The 7 point defects in crystals that contain sulfur in the table below are compared by their outward shift of the neighbours and density of states near the Fermi level. Every entry is a calculated value, obtained with r2SCAN as implemented in the unnamed code.

```
crystal	crystal structure	defect	mean outward shift of neighbours (Å)	DOS within 0.4 eV of the Fermi level (states/eV per atom)
NiS	NiAs type	S-on-Ni antisite, cell of 36 atoms	0.1	0.7
LaS	rock salt	S vacancy, cell of 31 atoms	0.0	0.6
NbS2	–	Nb vacancy, sheet, cell of 35 atoms	0.2	0.6
ReMoTe2S2	Imm2	S vacancy (next to 1 Mo and 2 Re), cell of 23 atoms	0.0	0.4
Lu3ScS4	Pm-3m	Sc vacancy, cell of 31 atoms	0.0	0.4
In2Ni3S2	R-3m	Ni vacancy, cell of 27 atoms	-0.2	0.4
SnSb2Te2S2	R-3m	Sb vacancy, cell of 27 atoms	-0.3	0.4
```

Crystals with a higher density of states near the Fermi level tend, on the whole, to have a larger outward shift of the neighbours as well. The trend fails for the S-on-Ni antisite in NiS against the Nb vacancy in NbS2: the S-on-Ni antisite in NiS leads in density of states near the Fermi level (0.7 states/eV per atom against 0.6 states/eV per atom), but its outward shift of the neighbours is smaller (0.1 Å against 0.2 Å). Of all the entries, the Nb vacancy in NbS2 shows the largest outward shift of the neighbours and the Sb vacancy in SnSb2Te2S2 the smallest: 0.2 Å against -0.3 Å.